## Lattice parameter c and mean nearest-neighbour distance computed for crystals of space group I4_1/amd that contain nitrogen

Calculated lattice parameter c and mean nearest-neighbour distance of 11 crystals of space group I4_1/amd that contain nitrogen (LDA, VASP). The formula alone gives the mean atomic mass. It is not a calculated result.

| crystal | mean atomic mass (u) | c (Å) | mean nearest-neighbour distance (Å) |
|---|---|---|---|
| W2N | 127 | 7.890 | 2.0917 |
| Ta2N | 125 | 8.093 | 2.1351 |
| Mo2N | 69 | 7.922 | 2.0651 |
| YInN2 | 58 | 9.196 | 2.2833 |
| ZrNbN2 | 53 | 8.868 | 2.2068 |
| ScInN2 | 47 | 9.008 | 2.2135 |
| YGaN2 | 47 | 8.441 | 2.0282 |
| YScN2 | 40 | 9.231 | 2.2538 |
| V2N | 39 | 7.882 | 1.9190 |
| Ti2N | 37 | 8.708 | 2.0164 |
| YAlN2 | 36 | 8.502 | 2.0296 |

A larger mean nearest-neighbour distance tends to go with a larger lattice parameter c, with some exceptions. W2N is an exception: its mean nearest-neighbour distance is larger than that of Ti2N (2.0917 Å against 2.0164 Å), yet its lattice parameter c is smaller (7.890 Å against 8.708 Å). Likewise, Ta2N has a larger mean nearest-neighbour distance than YAlN2 (2.1351 Å against 2.0296 Å), and its lattice parameter c (8.093 Å) is nonetheless smaller than that of YAlN2 (8.502 Å). With only one element changing down its group, the lattice parameter c goes up and down: YAlN2 8.502 Å, YGaN2 8.441 Å, YInN2 9.196 Å. Averaged over the 4 crystals that contain yttrium, the lattice parameter c is 8.843 Å. Over the others it is 8.339 Å. Of all entries, YScN2 has the largest lattice parameter c and V2N the smallest lattice parameter c, at 9.231 Å and 7.882 Å.